# Effective hole mass and band gap: results for crystals of three elements

This table covers 14 crystals of three elements. Listed are effective hole mass and band gap, calculated at the LDA level with VASP. Geometries come from an earlier relaxation with r2SCAN+rVV10. The mean atomic mass column is derived from the formula and was not calculated.

| crystal | structure | hole mass (mₑ) | mean atomic mass (u) | band gap (eV) |
|---|---|---|---|---|
| WMo3Te8 | Pmm2 | 1.500 | 124.4 | 0.763 |
| Y2Ge2Te5 | P-3m1 | 0.394 | 106.8 | 0.861 |
| Ge2SeS | Pmn2_1 | 0.351 | 64.1 | 0.909 |
| WMoTe4 | Cm | 1.520 | 131.7 | 0.849 |
| SnHCl2 | P2_1/c | 2.097 | 47.7 | 3.092 |
| PbHCl2 | P2_1/c | 1.188 | 69.8 | 0.640 |
| WMo3Se8 | Pmm2 | 0.967 | 92.0 | 0.846 |
| Li2ReCl6 | R-3 | 2.058 | 45.9 | 0.440 |
| Sn2SeS | Pmn2_1 | 0.317 | 87.1 | 0.579 |
| WMo3S8 | Pmm2 | 0.757 | 60.7 | 0.848 |
| Ge2TeSe | Pmc2_1 | 0.423 | 88.0 | 0.494 |
| W4Te5S3 | Cm | 1.787 | 122.5 | 0.729 |
| W2Te3S | Cm | 1.542 | 130.4 | 0.702 |
| Mo4Te5S3 | Cm | 2.064 | 93.2 | 0.507 |

The largest band gap in the table belongs to SnHCl2 at 3.092 eV, the smallest to Li2ReCl6 at 0.440 eV. The data show no consistent pattern between band gap and effective hole mass.